Crystals of space group P-6m2 and their formation energy, density and mean nearest-neighbour distance

We tabulate the formation energy, density and mean nearest-neighbour distance for 7 crystals of space group P-6m2. Every entry was calculated. The method is PBEsol+SOC, and the program is VASP.

| crystal | formation energy (eV/atom) | density (g/cm³) | mean nearest-neighbour distance (Å) |
|---|---|---|---|
| NbAlC2 | 0.1298 | 5.591 | 2.1777 |
| NbWC2 | -0.1714 | 11.515 | 2.2063 |
| Mg4As2S | -0.6355 | 2.550 | 2.4998 |
| TaNbC2 | -0.1856 | 10.826 | 2.2586 |
| HfNbC2 | -0.1731 | 10.140 | 2.2905 |
| Mg4As2Te | -0.4165 | 3.022 | 2.5847 |
| Mg4As2Se | -0.5782 | 2.855 | 2.5402 |

Of all crystals here, Mg4As2Te has the largest mean nearest-neighbour distance. Its value is 2.5847 Å. The smallest mean nearest-neighbour distance is that of NbAlC2, at 2.1777 Å. The mean nearest-neighbour distance mostly falls as the formation energy grows. A few crystals may break this pattern. Compare Mg4As2Te with Mg4As2S. The formation energy is higher for Mg4As2Te, at -0.4165 eV/atom against -0.6355 eV/atom. The mean nearest-neighbour distance of Mg4As2Te, 2.5847 Å, is nevertheless larger than that of Mg4As2S, 2.4998 Å. Only one element differs along Mg4As2S 2.4998 Å, Mg4As2Se 2.5402 Å, Mg4As2Te 2.5847 Å. It moves down the periodic table within its group. The mean nearest-neighbour distance goes up each time.